**Crystals of four elements, with calculated density, effective hole mass and mean nearest-neighbour distance**

For 16 crystals of four elements, the density, effective hole mass and mean nearest-neighbour distance given here were computed at the r2SCAN level using VASP. Unlike the other columns, the mean atomic mass is obtained from the formula rather than from the calculations.

| crystal | mean atomic mass (u) | density (g/cm³) | hole mass (mₑ) | mean nearest-neighbour distance (Å) |
|---|---|---|---|---|
| MgZn4CdTe6 (Cm) | 97.0 | 5.285 | 0.336 | 2.6740 |
| Sr2CaAsBr3 (P4/mmm) | 75.7 | 3.765 | 0.398 | 3.0529 |
| Zn2Cd9HgS12 (Cm) | 72.0 | 4.891 | 0.403 | 2.4663 |
| La4Hf3TiO14 (R-3m) | 62.0 | 7.460 | 0.709 | 2.1152 |
| HfW2SnO10 (Pm) | 58.9 | 7.616 | 2.109 | 1.8921 |
| AlGa3SbP3 (Pmm2) | 56.4 | 4.206 | 0.220 | 2.4135 |
| Mg3CdSe2S2 (Pm) | 50.9 | 3.380 | 0.708 | 2.5003 |
| BaTiSO2 (P4/mmm) | 49.9 | 5.120 | 0.620 | 2.2916 |
| Sc2AlBiO6 (P-6m2) | 42.2 | 5.411 | 0.880 | 2.0385 |
| LaAl2Cu3O6 (C2/m) | 40.0 | 5.466 | 2.089 | 1.9044 |
| CsCdP3O6 (R3) | 39.5 | 3.753 | 1.110 | 1.7625 |
| YSc4InN6 (P2/m) | 39.0 | 5.303 | 0.462 | 2.2746 |
| Al2CdSO3 (R-3m) | 35.2 | 4.734 | 1.028 | 2.0540 |
| Mg2AlGa3O8 (R-3m) | 29.5 | 4.821 | 1.425 | 1.9485 |
| ZrSi2GeO8 (P-1) | 29.0 | 5.165 | 1.621 | 1.8112 |
| ScGaBN3 (P3m1) | 27.9 | 4.374 | 0.630 | 1.7819 |

Crystals with a larger mean nearest-neighbour distance tend to have a smaller effective hole mass, although the trend is not without exceptions. Al2CdSO3 and ScGaBN3 run counter to this tendency. Al2CdSO3 has the larger mean nearest-neighbour distance of the two, 2.0540 Å against 1.7819 Å, but a larger effective hole mass, 1.028 mₑ against 0.630 mₑ. For ZrSi2GeO8 the mean nearest-neighbour distance is 1.8112 Å and the effective hole mass 1.621 mₑ. For ScGaBN3 the values are 1.7819 Å and 0.630 mₑ, so only the effective hole mass differs appreciably.